The following table contains the change in volume per atom and distance to the site's neighbours of 7 oxygen-doped crystals. These values were obtained by calculation with PBE, run in GPAW 26.7.0.

```
crystal  crystal structure                     defect  change in volume (%)  mean distance to neighbours (Å)
Si3C                  P3m1  O-doped, cell of 36 atoms                −0.224                           2.1760
Ge3N4                 P31c  O-doped, cell of 28 atoms                 1.940                           1.9499
ScAl5N6                 R3  O-doped, cell of 24 atoms                 1.513                           2.0404
Si5GeN8                I-4  O-doped, cell of 28 atoms                 1.687                           1.8985
ZrN              rock salt  O-doped, cell of 32 atoms                 0.185                           2.3851
Na2BrF              P4/mmm  O-doped, cell of 32 atoms                −4.506                           2.4841
HfSi2N4                 Cc  O-doped, cell of 28 atoms                 0.565                           1.8131
```

Crystals with a larger distance to the site's neighbours tended to have a smaller change in volume per atom. Compared with O-doped HfSi2N4, O-doped Ge3N4 had a larger distance to the site's neighbours, 1.9499 Å against 1.8131 Å, and yet a larger change in volume per atom, 1.940 % against 0.565 %, contrary to the tendency.